For 17 crystals of three elements I calculated the degree of spin polarisation near the Fermi level, net spin moment per atom and density of states near the Fermi level with AM05, running the calculations in SIESTA 5.4.2. The table lists the results. Before these calculations, the crystal structures were relaxed with PBEsol. The mean atomic mass is not a result of the calculations. It follows directly from each formula.

```
crystal          structure  degree of spin polarisation (%)  mean atomic mass (u)  net moment per atom (μB)  DOS within 0.2 eV of the Fermi level (states/eV per atom)
MnFe2Ni3              P2/m                               23                    57                     1.443                                                      1.021
MnFe3Ni4              P2/m                               16                    57                     1.448                                                      0.963
TaMnGa2               Cmmm                                8                    94                     0.662                                                      0.574
Co3Rh3W2              Amm2                                1                   107                     0.101                                                      0.825
RuPbO3              I4/mcm                               24                    71                     0.194                                                      0.757
FeNi3B2               Fmm2                               27                    42                     0.304                                                      0.795
La2CrO4             I4/mmm                               49                    56                     0.349                                                      0.363
CoNi4Cu5             P-6m2                               25                    61                     0.172                                                      0.939
CaRuO3              I4/mcm                                4                    38                     0.013                                                      0.793
La2FeO4             I4/mmm                               39                    57                     0.422                                                      0.330
Co3NiPt               P3m1                               65                    86                     1.261                                                      0.936
NaFe2Sb2            I4/mmm                                8                    76                     0.825                                                      0.493
Fe4CoO5             I4/mmm                               93                    36                     1.899                                                      0.714
CaNiF3    cubic perovskite                               81                    31                     0.238                                                      0.371
LaVO3                 R-3c                               90                    48                     0.399                                                      0.571
V2AlFe3             P4/mmm                               50                    49                     0.116                                                      0.852
MnFeNi6              Fm-3m                               27                    58                     1.210                                                      0.822
```

In this table I see no clear relation between the net spin moment per atom and the degree of spin polarisation near the Fermi level.